**Worked example: volume per atom and Fermi velocity of elemental crystals**

The following table contains calculated values of volume per atom and Fermi velocity for 7 elemental crystals. The calculations were carried out in Quantum ESPRESSO 7.5 with PBE+D3.

```
crystal  structure  volume per atom (Å³)  mean Fermi velocity (×10⁵ m/s)
Mg             hcp                  22.0                             9.9
Sr             hcp                  54.4                             2.6
Ag            R-3m                  17.0                            13.0
Cu             hcp                  11.3                            10.0
Sb             fcc                  26.7                            13.8
Ag             bcc                  17.1                            13.7
Cu             fcc                  11.3                            10.9
```

The volume per atom does not follow the Fermi velocity in any clear way for the crystals listed here.